# Outward shift of the neighbours and maximum shift of a host atom for a set of point defects in crystals that contain nitrogen

Values: outward shift of the neighbours and maximum shift of a host atom of 7 point defects in crystals that contain nitrogen, obtained from MACE-MPA-0 calculations run in MACE 0.3.16.

```
crystal    crystal structure                                             defect  mean outward shift of neighbours (Å)  max. shift of a host atom (Å)
YSc4N5                  R-3m          N vacancy (site 2 of 3), cell of 29 atoms                                 0.144                           0.15
AlInSbN                  R3m                        N vacancy, cell of 27 atoms                                -0.850                           0.85
Al2GaN3               Cmc2_1          N vacancy (site 3 of 3), cell of 47 atoms                                -0.028                           0.04
Sc3AlGaN5               I4mm                Sc-on-Al antisite, cell of 50 atoms                                 0.084                           0.12
Ti4C3N                  R-3m                        N vacancy, cell of 31 atoms                                 0.080                           0.08
Ge2SnN4                   Pm  Ge-on-Sn antisite (site 2 of 2), cell of 28 atoms                                -0.163                           0.21
Al2PN                   P3m1         Al vacancy (4-fold site), cell of 35 atoms                                 0.265                           0.53
```

The Al vacancy in Al2PN has the largest outward shift of the neighbours in the table, 0.265 Å, and the N vacancy in AlInSbN the smallest, -0.850 Å. Here outward shift of the neighbours and maximum shift of a host atom vary without a clear connection.